**Calculated mean nearest-neighbour distance, density and Fermi velocity of crystals of space group P3m1**

I calculated the mean nearest-neighbour distance, density and Fermi velocity of 10 crystals of space group P3m1 with r2SCAN in VASP and list the results in the table below. The column of mean atomic masses reflects only the composition given by each formula, not the calculations.

| crystal | mean atomic mass (u) | mean nearest-neighbour distance (Å) | density (g/cm³) | mean Fermi velocity (×10⁵ m/s) |
|---|---|---|---|---|
| AgSn | 113 | 2.9660 | 8.4 | 11.611 |
| CdSnSb2 | 119 | 2.8071 | 5.6 | 3.260 |
| PdPtSbI | 138 | 2.7853 | 9.9 | 4.719 |
| CuAuSnSb | 125 | 2.6959 | 9.8 | 8.302 |
| NiWMo | 113 | 2.6500 | 13.1 | 3.486 |
| NiPtRu2 | 114 | 2.5636 | 14.1 | 3.301 |
| ScBSb2 | 75 | 2.4202 | 5.4 | 2.640 |
| ScBAs2 | 51 | 2.2238 | 4.7 | 2.749 |
| TaVCN | 64 | 2.1414 | 10.6 | 3.178 |
| ScBP2 | 29 | 2.1253 | 3.0 | 2.707 |

At the upper end of the Fermi velocity values lies AgSn with 11.611 ×10⁵ m/s. At the lower end lies ScBSb2 with 2.640 ×10⁵ m/s. Crystals with a higher Fermi velocity tend to have a larger mean nearest-neighbour distance as well. An exception: CuAuSnSb has a higher Fermi velocity than CdSnSb2 (8.302 ×10⁵ m/s against 3.260 ×10⁵ m/s), yet its mean nearest-neighbour distance of 2.6959 Å is smaller than the 2.8071 Å of CdSnSb2. The series ScBP2 2.707 ×10⁵ m/s, ScBAs2 2.749 ×10⁵ m/s, ScBSb2 2.640 ×10⁵ m/s shows a Fermi velocity that changes direction along the group.

The calculations say nothing about whether each of these crystals can be produced, and some have so far only been described on paper.